## Selected crystals of space group P4_2/mnm: calculated band gaps

The table lists the band gaps of 7 crystals of space group P4_2/mnm, calculated with HSEsol in VASP 6.6.1. Structures: relaxed with r2SCAN prior to these calculations. The column of mean atomic mass is obtained directly from the composition.

\begin{tabular}{lrr}
\hline
crystal & band gap (eV) & mean atomic mass (u) \\
\hline
Fe2TeSe6 & 0.000 & 79.24 \\
Fe2TeS6 & 0.000 & 47.96 \\
In3Ru & 0.619 & 111.38 \\
Fe2TeO6 & 2.240 & 37.25 \\
KNiPS4 & 2.870 & 36.71 \\
MgSb2O6 & 3.055 & 40.42 \\
BeO & 8.961 & 12.51 \\
\hline
\end{tabular}

- For the 3 members that contain oxygen, the mean band gap is 4.752 eV. For all other members it is 0.872 eV.
- The table shows a broad inverse relation between mean atomic mass and band gap: a higher mean atomic mass usually accompanies a smaller band gap.
- A deviation: In3Ru has mean atomic mass 111.38 u and band gap 0.619 eV, while Fe2TeS6 has mean atomic mass 47.96 u and band gap 0.000 eV. Although the mean atomic mass of In3Ru is higher, its band gap is larger.